Listed here are 6 point defects in crystals that contain caesium with their maximum atomic spin moment, outward shift of the neighbours, defect formation energy and maximum shift of a host atom. The values were calculated with PBEsol, using VASP 6.6.1.

| crystal | crystal structure | defect | max. spin moment of an atom (μB) | mean outward shift of neighbours (Å) | defect formation energy (eV) | max. shift of a host atom (Å) |
|---|---|---|---|---|---|---|
| CsKCl2 | Cmcm | Cl vacancy (7-fold site), cell of 31 atoms | 0.017 | -0.069 | 4.24 | 0.1 |
| CsAlMo2O8 | P-3m1 | Al-on-Mo antisite, cell of 36 atoms | 0.795 | -0.034 | 5.16 | 0.1 |
| CsNiCl3 | P6_3/mmc | Cl vacancy, cell of 29 atoms | 1.414 | 0.115 | 1.86 | 0.2 |
| Cs3HF2 | Immm | Cs vacancy (site 2 of 2), cell of 29 atoms | 0.082 | 0.278 | 2.77 | 0.3 |
| Cs2ClF | R-3m | Cs vacancy, −1.2% biaxial strain in the (0001) plane, cell of 27 atoms | 0.121 | 0.269 | 4.97 | 0.4 |
| Cs6CuAuO2 | P-6m2 | Cs vacancy (site 2 of 2), cell of 29 atoms | 0.200 | 0.209 | 2.27 | 0.6 |

Crystals with a larger maximum shift of a host atom tend to have a larger outward shift of the neighbours as well, although the relation is not strict. The tendency does not hold for the Cs vacancy in Cs6CuAuO2 and the Cs vacancy in Cs3HF2. With a maximum shift of a host atom of 0.6 Å, the Cs vacancy in Cs6CuAuO2 exceeds the Cs vacancy in Cs3HF2 (0.3 Å), while its outward shift of the neighbours of 0.209 Å is smaller than the 0.278 Å of the Cs vacancy in Cs3HF2. The defects considered carry no charge, and their energies assume atoms are exchanged with the pure elements.